Below, 9 crystals that contain calcium are compared by their volume per atom, electronic permittivity, minimum direct gap and density. Every entry is a calculated result, obtained with PBE in the unnamed code.

| crystal | structure | volume per atom (Å³) | electronic relative permittivity | minimum direct gap (eV) | density (g/cm³) |
|---|---|---|---|---|---|
| CaTe | rock salt | 32.66 | 6.586 | 2.631 | 4.3 |
| CaSe | rock salt | 26.44 | 5.623 | 2.995 | 3.7 |
| CaClF | P6_3/mmc | 18.72 | 2.911 | 5.541 | 2.8 |
| Ba2CaWO6 | I4/m | 15.15 | 4.472 | 2.941 | 6.5 |
| Ba2CaMoO6 | I4/m | 15.06 | 4.789 | 2.233 | 5.6 |
| Ba3CaNb2O9 | P-3m1 | 15.05 | 4.740 | 2.959 | 5.8 |
| CaO | rock salt | 14.09 | 3.787 | 4.035 | 3.3 |
| CaHfO3 | cubic perovskite | 13.93 | 4.465 | 3.946 | 6.4 |
| CaH2 | Pnma | 11.88 | 4.452 | 3.749 | 2.0 |

The electronic permittivity ranges from 2.911 for CaClF to 6.586 for CaTe. In general, the electronic permittivity falls as the minimum direct gap rises, though not in every case. The tendency does not hold for CaSe and Ba2CaWO6: CaSe has the larger minimum direct gap, 2.995 eV against 2.941 eV, but a higher electronic permittivity, 5.623 against 4.472.